We calculated the band gaps of 6 crystals with the zinc-blende structure with r2SCAN0, using the unnamed plane-wave code, and collected the results in the table below. We list the mean atomic mass for reference. It is taken from the formula rather than computed.

```
crystal  mean atomic mass (u)  band gap (eV)
ZnSe                    72.18           3.40
CdS                     72.23           3.06
KI                      83.00           5.85
BaS                     84.70           4.46
AgI                    117.39           3.46
PbS                    119.63           2.01
```

The largest band gap in the table belongs to KI (5.85 eV), and the smallest to PbS (2.01 eV). The mean atomic mass and the band gap appear unrelated in this table, at least in any clear way.